**Calculated values of bulk modulus and density for crystals that contain nitrogen**

This table holds calculated values, not measured ones: the bulk modulus and density of 10 crystals that contain nitrogen, obtained with PET-OMat-S in UPET 0.3.1.

```
crystal           bulk modulus (GPa)  density (g/cm³)
TiW5N6 (P-31m)                355.89            14.38
Ta7NbC2N2 (Pm)                242.83            14.17
Hf2PN (R-3m)                  185.29            11.36
ZrHfTi3N5 (Imm2)              254.09             7.56
Zr4CN3 (C2/m)                 232.47             7.03
GaCd3N (Pm-3m)                 64.07             6.92
GaIn4N5 (R3m)                 124.46             6.53
ScAlIn2N4 (P2/c)              179.76             6.44
Zr3Ti5N4 (Amm2)               182.67             5.68
LiFeN (P6_3mc)                 74.65             3.97
```

Crystals with a higher density mostly have a higher bulk modulus as well. Compare GaCd3N with Zr3Ti5N4. Although GaCd3N has the higher density, 6.92 g/cm³ against 5.68 g/cm³, its bulk modulus of 64.07 GPa is lower than that of Zr3Ti5N4, 182.67 GPa. The highest bulk modulus in the table belongs to TiW5N6, at 355.89 GPa, and the lowest to GaCd3N, at 64.07 GPa. Of the crystals in the table, 3 contain titanium. Their mean bulk modulus is 264.22 GPa, while the others average 157.65 GPa. Zr4CN3 and GaCd3N have nearly the same density, 7.03 g/cm³ and 6.92 g/cm³, but clearly different bulk moduli: 232.47 GPa and 64.07 GPa.